For 8 crystals of space group I-42m that contain phosphorus, we calculated the minimum direct gap and lattice parameter c with LDA in GPAW, and the results are gathered in the table below.

```
crystal	minimum direct gap (eV)	c (Å)
NaAg2PS4	1.926	9.39
Al3InP4	1.571	11.04
AlGa3P4	1.505	10.87
Al4As3P	1.325	11.17
Ga3InP4	1.321	11.04
AlIn3P4	1.196	11.43
InB3P4	0.572	9.55
NiSi3P4	0.478	10.30
```

Knowing the lattice parameter c of a crystal here tells us little about its minimum direct gap. Among these crystals, AlIn3P4 has the largest lattice parameter c, at 11.43 Å, and NaAg2PS4 the smallest lattice parameter c, at 9.39 Å.